## Table of outward shift of the neighbours and defect formation energy for point defects in crystals that contain iron

We look at 8 point defects in crystals that contain iron in this table. The outward shift of the neighbours and defect formation energy were calculated with MACE-MPA-0, using MACE.

```json
[
  {"crystal": "CrFeCoSi", "crystal structure": "F-43m", "defect": "Cr vacancy, cell of 31 atoms", "mean outward shift of neighbours (Å)": -0.1, "defect formation energy (eV)": 0.427},
  {"crystal": "ZnFe2HgSb4", "crystal structure": "P-3m1", "defect": "Zn-on-Hg antisite, cell of 48 atoms", "mean outward shift of neighbours (Å)": -0.1, "defect formation energy (eV)": -0.248},
  {"crystal": "YAl8Fe4", "crystal structure": "I4/mmm", "defect": "Fe-on-Al antisite (14-fold site), cell of 26 atoms", "mean outward shift of neighbours (Å)": 0.0, "defect formation energy (eV)": 0.827},
  {"crystal": "Ga5Fe3Co8", "crystal structure": "R-3m", "defect": "Fe vacancy (site 1 of 2), cell of 47 atoms", "mean outward shift of neighbours (Å)": 0.0, "defect formation energy (eV)": 1.748},
  {"crystal": "SrMg2FeH8", "crystal structure": "P-3m1", "defect": "H vacancy (next to 1 Fe), cell of 35 atoms", "mean outward shift of neighbours (Å)": 0.0, "defect formation energy (eV)": 1.000},
  {"crystal": "Cr2FeS4", "crystal structure": "spinel", "defect": "Cr vacancy, cell of 27 atoms", "mean outward shift of neighbours (Å)": 0.1, "defect formation energy (eV)": 2.017},
  {"crystal": "TaFeSb", "crystal structure": "I-4m2", "defect": "Ta-on-Fe antisite, −0.5% biaxial strain in the (001) plane, cell of 24 atoms", "mean outward shift of neighbours (Å)": 0.1, "defect formation energy (eV)": 3.492},
  {"crystal": "MnFe7N2", "crystal structure": "P4/mmm", "defect": "Fe-on-N antisite, cell of 40 atoms", "mean outward shift of neighbours (Å)": 0.2, "defect formation energy (eV)": 5.471}
]
```

The defect formation energy spans a range from -0.248 eV for the Zn-on-Hg antisite in ZnFe2HgSb4 to 5.471 eV for the Fe-on-N antisite in MnFe7N2. In most cases a higher defect formation energy goes with a larger outward shift of the neighbours.